## On the Drude plasma energy, product of resistivity and mean free path, elastic constant C13 and density of states near the Fermi level of crystals that contain gold

We calculated the Drude plasma energy, product of resistivity and mean free path, elastic constant C13 and density of states near the Fermi level of 13 crystals that contain gold with PBEsol, running VASP 6.6.1, and the values are set out in the table below.

| crystal | structure | Drude plasma energy (eV) | resistivity × mean free path (×10⁻¹⁶ Ω m²) | C13 (GPa) | DOS within 0.2 eV of the Fermi level (states/eV per atom) |
|---|---|---|---|---|---|
| VAu | P4/nmm | 4.3 | 9.298 | 171.4 | 1.151 |
| In2Ni3Au | P6/mmm | 5.0 | 9.963 | 69.3 | 0.798 |
| InAuPd2 | P3m1 | 5.5 | 10.823 | 129.3 | 0.530 |
| InAuPd2 | P-3m1 | 5.9 | 10.995 | 134.0 | 0.446 |
| GaAuPdSn | P3m1 | 7.2 | 9.650 | 109.3 | 0.424 |
| InAu2Pd | I-4m2 | 7.3 | 8.972 | 145.6 | 0.395 |
| Hf2Au | I4/mmm | 3.8 | 19.550 | 125.0 | 0.368 |
| InAuPdSb | P3m1 | 5.9 | 13.254 | 84.2 | 0.350 |
| CuAuGe2 | P-3m1 | 7.7 | 8.968 | 74.6 | 0.331 |
| CuAuSn2 | P-3m1 | 7.9 | 9.731 | 63.5 | 0.321 |
| Ag2AuSn | P-3m1 | 8.4 | 8.745 | 86.1 | 0.299 |
| InCuAu2 | I4/mmm | 8.9 | 8.240 | 137.0 | 0.277 |
| AlAu2 | I4/mmm | 7.4 | 10.968 | 143.0 | 0.239 |

The values of the elastic constant C13 spanned the range between CuAuSn2, with 63.5 GPa, and VAu, with 171.4 GPa. Across these crystals, the elastic constant C13 did not follow the Drude plasma energy in any recognisable way. The 3 crystals that contain tin had a mean elastic constant C13 of 86.3 GPa, the others one of 121.3 GPa.